### Crystals that contain palladium: mean nearest-neighbour distance and maximum zone-centre phonon frequency without LO shift

Calculations with PET-MAD-S 1.6, run in UPET 0.3.1, provide the mean nearest-neighbour distance and maximum zone-centre phonon frequency without LO shift of the 13 crystals that contain palladium in the table below. The calculations do not produce the mean atomic mass. It follows from the formula.

| crystal | structure | mean atomic mass (u) | mean nearest-neighbour distance (Å) | max. phonon at Γ, no LO shift (cm⁻¹) |
|---|---|---|---|---|
| Ag2PdSn | Pmn2_1 | 110 | 2.8464 | 165.2 |
| InPd | CsCl type | 111 | 2.8358 | 132.8 |
| Hf2Pd | antifluorite | 154 | 2.7709 | 164.6 |
| AlAg2Pd | F-43m | 87 | 2.7459 | 204.3 |
| Mg2Pd | antifluorite | 52 | 2.7223 | 253.8 |
| LiCdPd2 | Heusler | 83 | 2.7199 | 328.2 |
| SrPd2As2 | I4/mmm | 90 | 2.7087 | 191.8 |
| KLiPdBr4 | Pmmm | 67 | 2.6795 | 255.2 |
| PdSnCl6 | R-3 | 55 | 2.4760 | 271.4 |
| Pd3PtSi2Ge2 | Pm | 89 | 2.4614 | 338.0 |
| Pd2Pt4Si3 | Amm2 | 120 | 2.4374 | 389.7 |
| AlPd2Ir2As | P4mm | 117 | 2.3960 | 424.6 |
| Pd2NCl | P4_2 | 66 | 1.9821 | 795.5 |

The smallest mean nearest-neighbour distance belongs to Pd2NCl (1.9821 Å), the largest mean nearest-neighbour distance to Ag2PdSn (2.8464 Å). Crystals with a higher maximum zone-centre phonon frequency without LO shift mostly have a smaller mean nearest-neighbour distance. Mg2Pd runs against this tendency: its maximum zone-centre phonon frequency without LO shift is higher than that of SrPd2As2 (253.8 cm⁻¹ against 191.8 cm⁻¹), yet its mean nearest-neighbour distance is larger (2.7223 Å against 2.7087 Å). The comparison of LiCdPd2 with KLiPdBr4 shows the same kind of departure. With 328.2 cm⁻¹ against 255.2 cm⁻¹, LiCdPd2 has the higher maximum zone-centre phonon frequency without LO shift, but its mean nearest-neighbour distance of 2.7199 Å is larger than that of KLiPdBr4, which is 2.6795 Å.